For 16 magnesium-doped crystals, the substitution energy and maximum gap near the Fermi level were calculated in Quantum ESPRESSO at the PBE level and are listed in the table.

```
crystal     crystal structure                      defect  substitution energy (eV)  max. gap near the Fermi level (eV)
Cu3Ag3N2                P-4m2  Mg-doped, cell of 32 atoms                      −1.1                                0.41
AlGa2InO6                  R3  Mg-doped, cell of 40 atoms                       2.8                                2.47
Zn2In2CdO6                R3m  Mg-doped, cell of 44 atoms                      −2.6                                0.59
InAgS2                  I-42d  Mg-doped, cell of 32 atoms                      −1.6                                0.34
ScGaN2                   R-3m  Mg-doped, cell of 28 atoms                      −0.6                                1.58
Li3PO4                 Pmn2_1  Mg-doped, cell of 32 atoms                       2.8                                4.75
Al2GaInN4                  Pm  Mg-doped, cell of 32 atoms                       2.5                                1.64
NaCuO2                   C2/m  Mg-doped, cell of 48 atoms                      −1.8                                0.49
Al7As4P3                   C2  Mg-doped, cell of 28 atoms                       1.0                                1.48
ZnCd2S3                  P3m1  Mg-doped, cell of 24 atoms                      −1.6                                1.32
CuAg3Cl4                P-43m  Mg-doped, cell of 32 atoms                      −2.1                                0.40
AlInP2                    R3m  Mg-doped, cell of 28 atoms                       0.2                                1.38
ZnO                 rock salt  Mg-doped, cell of 32 atoms                      −2.9                                0.91
AlGaIn2O6                  R3  Mg-doped, cell of 40 atoms                       2.8                                1.93
InGaZnO4                  R3m  Mg-doped, cell of 28 atoms                      −2.6                                1.37
ZnCu2GeSe4              I-42m  Mg-doped, cell of 32 atoms                      −1.4                                0.43
```

- Similar maximum gaps near the Fermi level do not imply similar substitution energies: Mg-doped AlInP2 and Mg-doped InGaZnO4 have maximum gaps near the Fermi level of 1.38 eV and 1.37 eV but substitution energies of 0.2 eV and −2.6 eV.
- There is a general tendency for the substitution energy to be higher in crystals where the maximum gap near the Fermi level is larger.
- Mg-doped InGaZnO4 goes against this tendency. Its maximum gap near the Fermi level is larger than that of Mg-doped Cu3Ag3N2 (1.37 eV against 0.41 eV), yet its substitution energy is lower (−2.6 eV against −1.1 eV).
- A further case is Mg-doped ZnO against Mg-doped InAgS2: maximum gap near the Fermi level of 0.91 eV for Mg-doped ZnO and 0.34 eV for Mg-doped InAgS2, so Mg-doped ZnO has the larger maximum gap near the Fermi level, whereas the substitution energy of Mg-doped ZnO is lower (−2.9 eV against −1.6 eV).

Defect energies are given for neutral defects, with atoms exchanged with the pure elements.